Calculated values of band gap and density are given below for 6 crystals that contain magnesium. All calculations were performed with r2SCAN in the unnamed code.

```
crystal              band gap (eV)  density (g/cm³)
BaMg2As2 (P-3m1)              1.44            4.126
MgSnO2 (P2_1/m)               2.17            4.513
MgCdO2 (P3m1)                 1.28            5.002
SrMgOsO4 (I4mm)               0.00            6.846
MgZn (Pmma)                   0.00            4.302
Mg2Cd2SiSnO8 (Imm2)           2.02            5.570
```

SrMgOsO4 shows the highest density of the table and BaMg2As2 the lowest. In these data, the density gives no clear indication of the band gap.